# Computed maximum atomic spin moment and outward shift of the neighbours across a set of zirconium vacancies in crystals that contain oxygen

Using the unnamed code, the maximum atomic spin moment and outward shift of the neighbours of the 8 zirconium vacancies in crystals that contain oxygen collected in this table were computed with PBE.

| crystal | crystal structure | defect | max. spin moment of an atom (μB) | mean outward shift of neighbours (Å) |
|---|---|---|---|---|
| Li2ZrTeO6 | R3 | Zr vacancy, cell of 39 atoms | 0.531 | 0.09 |
| Zr2N2O | P2_1/m | Zr vacancy (4-fold site), cell of 39 atoms | 0.558 | 0.10 |
| Ba3Zr2O7 | I4/mmm | Zr vacancy, cell of 23 atoms | 0.742 | 0.12 |
| Zr2HfTiO8 | Pm | Zr vacancy (site 1 of 2), cell of 23 atoms | 0.872 | 0.14 |
| Zr3Hf3N4O6 | Cm | Zr vacancy (site 3 of 3), cell of 31 atoms | 0.941 | 0.14 |
| ZrHfSi2O8 | I-4 | Zr vacancy, cell of 59 atoms | 0.354 | 0.21 |
| ZrTi3O8 | Cm | Zr vacancy, cell of 47 atoms | 0.447 | 0.22 |
| ZrO2 | Pca2_1 | Zr vacancy, cell of 23 atoms | 0.757 | 0.27 |

With 0.27 Å, the Zr vacancy in ZrO2 shows the largest outward shift of the neighbours in the table, while the smallest outward shift of the neighbours, 0.09 Å, belongs to the Zr vacancy in Li2ZrTeO6. Within this set, the outward shift of the neighbours does not follow the maximum atomic spin moment in any obvious way.